Calculated elastic constant C11 and birefringence: crystals that contain germanium

The table lists elastic constant C11 and birefringence for 7 crystals that contain germanium. All values were calculated with LDA in VASP.

| crystal | C11 (GPa) | birefringence, extraordinary less ordinary index |
|---|---|---|
| ZrGeO4 (I-4m2) | 332 | 0.02 |
| HfGeO4 (I-4m2) | 356 | 0.01 |
| HfPtGe (half-Heusler) | 238 | 0.00 |
| ZrPtGe (half-Heusler) | 233 | 0.00 |
| TiPtGe (half-Heusler) | 235 | 0.00 |
| TiGeO3 (cubic perovskite) | 373 | 0.00 |
| MgZnGe2O6 (R3) | 383 | -0.06 |

The birefringence does not follow the elastic constant C11 in any clear way here. The 4 crystals that contain oxygen have a mean elastic constant C11 of 361 GPa. For the others the mean is 235 GPa.